## Table of gap between filled and empty levels and maximum atomic spin moment for point defects in crystals that contain tellurium

Listed are 15 point defects in crystals that contain tellurium with their gap between filled and empty levels and maximum atomic spin moment, all computed at the r2SCAN level in VASP 6.6.1.

| crystal | crystal structure | defect | gap between filled and empty levels (eV) | max. spin moment of an atom (μB) |
|---|---|---|---|---|
| CoMoTeO6 | – | O vacancy (1-fold site), sheet, cell of 35 atoms | 1.05 | 2.708 |
| ZnCdTe2 | Cm | Sb-doped, cell of 32 atoms | 0.61 | 0.295 |
| Mg2Cd2Te3Se | C2 | Bi-doped, cell of 32 atoms | 0.53 | 0.354 |
| AlGaTe2 | – | 20% Pb, sheet | 0.44 | 0.109 |
| Ga2TeS2 | I4_1md | Sn-doped, cell of 30 atoms | 0.43 | 0.248 |
| LiGaTe2 | I-42d | Ge-doped, cell of 40 atoms | 0.36 | 0.128 |
| BiSbTeSe2 | – | Si-doped, sheet, cell of 35 atoms | 0.29 | 0.171 |
| NaAlTeS | Pmm2 | Bi-doped, cell of 32 atoms | 0.26 | 0.326 |
| GaIn3Te4 | I-42m | Fe-doped, cell of 32 atoms | 0.06 | 3.560 |
| Tl2HgSiTe4 | I-42m | H interstitial, cell of 33 atoms | 0.05 | 0.226 |
| ZnTe | wurtzite | 25% Fe | 0.00 | 3.445 |
| Zn6Te5S | P-4m2 | Zn interstitial, cell of 25 atoms | 0.00 | 0.000 |
| CdTe | zinc blende | Cd-on-Te antisite, cell of 32 atoms | 0.00 | 0.145 |
| PbTe | rock salt | Ta-doped, cell of 32 atoms | 0.00 | 1.686 |
| CaTe2 | Pa-3 | As-doped, cell of 24 atoms | 0.00 | 0.281 |

Fe-doped GaIn3Te4 has the largest maximum atomic spin moment in the table (3.560 μB), the Zn interstitial in Zn6Te5S the smallest maximum atomic spin moment (0.000 μB). The gap between filled and empty levels shows no clear dependence on the maximum atomic spin moment in these data.